# Table of distance to the site's neighbours, change in volume per atom and substitution energy for point defects in crystals that contain strontium

Calculations with MACE-MPA-0, performed in MACE, provide the distance to the site's neighbours, change in volume per atom and substitution energy of the 8 point defects in crystals that contain strontium tabulated below.

| crystal | crystal structure | defect | mean distance to neighbours (Å) | change in volume (%) | substitution energy (eV) |
|---|---|---|---|---|---|
| Sr3Ti2O7 | I4/mmm | S-doped, cell of 48 atoms | 2.3257 | 2.4 | 3.81 |
| Sr2ZrTiO6 | I4/m | Ba-doped, cell of 30 atoms | 2.9101 | 1.3 | 0.31 |
| SrHfP2 | R-3m | Ba-doped, cell of 28 atoms | 3.0828 | 1.2 | 0.52 |
| BaSrTi2O6 | P4mm | Pb-doped, cell of 40 atoms | 2.8510 | 1.0 | 4.15 |
| SrYCuSe3 | Cmcm | Mn-doped, cell of 36 atoms | 2.5208 | 0.4 | 0.48 |
| Ba2SrTi3O9 | P4mm | Ga-doped, cell of 30 atoms | 2.0116 | -0.6 | 5.26 |
| SrCaOsH6 | F-43m | Co-doped, cell of 36 atoms | 1.5588 | -1.6 | 0.47 |
| SrHfC3N6 | R3 | Sc-doped, cell of 44 atoms | 2.2667 | -4.5 | -0.03 |

Of all crystals listed, Ba-doped SrHfP2 shows the largest distance to the site's neighbours (3.0828 Å). At the other end of the range stands Co-doped SrCaOsH6, with 1.5588 Å. As a rule, though not without exceptions, a larger change in volume per atom is accompanied by a larger distance to the site's neighbours. The trend does not hold for all pairs. The change in volume per atom of S-doped Sr3Ti2O7 is larger than that of Ba-doped SrHfP2 (2.4 % against 1.2 %), but its distance to the site's neighbours is smaller (2.3257 Å against 3.0828 Å). Only neutral defects are treated, and the pure elements serve as the reservoir for exchanged atoms.